The table below lists 7 crystals that contain antimony. For each crystal it gives the band gap and volume per atom. All values were calculated with rMS-RPBEl in VASP 6.6.1.

| crystal | structure | band gap (eV) | volume per atom (Å³) |
|---|---|---|---|
| MgSb2O6 | C2/m | 1.585 | 12.937 |
| Lu3ScSb4 | Pm-3m | 0.000 | 27.486 |
| Sn3Sb | I-42d | 0.000 | 27.791 |
| BaSbO3 | R-3 | 0.600 | 15.652 |
| Ba2BiSbO6 | R-3 | 1.816 | 16.172 |
| Ga3InBSb5 | R3m | 0.000 | 28.335 |
| YSb | CsCl type | 0.000 | 27.445 |

Which crystal has the largest volume per atom? The answer is Ga3InBSb5, with 28.335 Å³. The smallest volume per atom is found for MgSb2O6, with 12.937 Å³. There is a tendency in the table. Crystals with a larger volume per atom generally show a smaller band gap. It holds for most crystals, but not necessarily for all.

Take Ba2BiSbO6 and MgSb2O6 as a counterexample. Their volume per atom values are 16.172 Å³ and 12.937 Å³. Their band gap values are 1.816 eV and 1.585 eV. So Ba2BiSbO6 has the larger volume per atom, but its band gap is larger. Now split the table into two groups. 3 crystals contain oxygen. Their mean volume per atom is 14.920 Å³. The remaining crystals have a mean volume per atom of 27.764 Å³.